### Crystals that contain sulfur and their densities of states near the Fermi level

For this table we took 12 crystals that contain sulfur and ran PBE calculations in CP2K to get their densities of states near the Fermi level. All the crystal structures had been relaxed beforehand with PBEsol, and those were the structures the calculations used. The mean atomic mass was simply worked out from each formula and was not part of the calculated results.

```
crystal     structure  mean atomic mass (u)  DOS within 0.2 eV of the Fermi level (states/eV per atom)
Sc2MnSO3        P-6m2                 32.13                                                      0.225
LiScNbS4         P2/m                 39.01                                                      0.316
NiCuSe2S2        P2/m                 57.38                                                      0.546
La2TiNiS6       Fm-3m                 57.67                                                      0.311
Zr2HfS6        I4/mmm                 61.48                                                      0.144
WS3              Imma                 70.00                                                      0.541
La2TiPtS6       Fm-3m                 71.31                                                      0.343
GeAs2Te2S2      I-4m2                 77.40                                                      0.332
Hf3S3N2         P-62m                 82.46                                                      0.179
HfPtS4          P-4m2                 83.64                                                      0.500
Pt2TeSe2S          Cm                117.96                                                      0.232
Hg4TeSeS2        Fmm2                134.13                                                      0.461
```

We looked for a link between mean atomic mass and density of states near the Fermi level and, for these crystals, did not find a clear one. The highest density of states near the Fermi level in the table belonged to NiCuSe2S2 (0.546 states/eV per atom), and the lowest density of states near the Fermi level belonged to Zr2HfS6 (0.144 states/eV per atom).